For 10 crystals of space group R3m that contain iodine, the band gaps were calculated with PBE using FLEUR, and the results are collected in the table below. Structural relaxation was done beforehand, with PBEsol. Note the mean atomic mass column: it comes straight from the formula rather than from the calculations.

| crystal | mean atomic mass (u) | band gap (eV) |
|---|---|---|
| KTiPI | 61 | 0.0 |
| CsGeI3 | 117 | 0.4 |
| BaSrAsI | 107 | 1.3 |
| RbLuAsI | 116 | 2.0 |
| Ni2AsI | 80 | 0.0 |
| Cd2AsI | 107 | 0.0 |
| ZnCdAsI | 95 | 0.0 |
| BaSrIN | 91 | 1.5 |
| KIO3 | 43 | 1.8 |
| RbLiIBr | 75 | 3.6 |

Knowing the mean atomic mass of a crystal in this table tells us little about its band gap. With a mean atomic mass of 117 u, CsGeI3 is very close to RbLuAsI (116 u), but the band gap differs markedly between the two (0.4 eV against 2.0 eV).